Table of band gap, density and volume per atom for crystals that contain lanthanum

For 8 crystals that contain lanthanum, the band gap, density and volume per atom were calculated with r2SCAN, using the unnamed plane-wave code. The results are given in the table below.

| crystal | band gap (eV) | density (g/cm³) | volume per atom (Å³) |
|---|---|---|---|
| LaH3 (Fm-3m) | 0.13 | 5.4 | 10.8 |
| LaRhSi3 (I4mm) | 0.00 | 6.0 | 18.0 |
| La2FeCo2C (Immm) | 0.00 | 7.2 | 17.9 |
| LaIn2Rh (Cmcm) | 0.00 | 8.4 | 23.3 |
| La2O3 (P-3m1) | 4.23 | 6.6 | 16.4 |
| LaAlO3 (R-3c) | 4.39 | 6.5 | 10.9 |
| LaAs (CsCl type) | 0.00 | 6.8 | 26.2 |
| LaH3O3 (P6_3/m) | 4.28 | 4.4 | 10.2 |

For LaH3 and LaAlO3, the volume per atom is nearly equal (10.8 Å³ and 10.9 Å³), while the band gap differs markedly (0.13 eV and 4.39 eV). In most cases, the crystals with a larger volume per atom are those with a smaller band gap. The tendency does not hold for every pair. For La2O3, the volume per atom is larger than for LaH3 (16.4 Å³ and 10.8 Å³), but the band gap is larger (4.23 eV and 0.13 eV). The 3 crystals that contain oxygen have a mean band gap of 4.30 eV, while the others have a mean of 0.03 eV.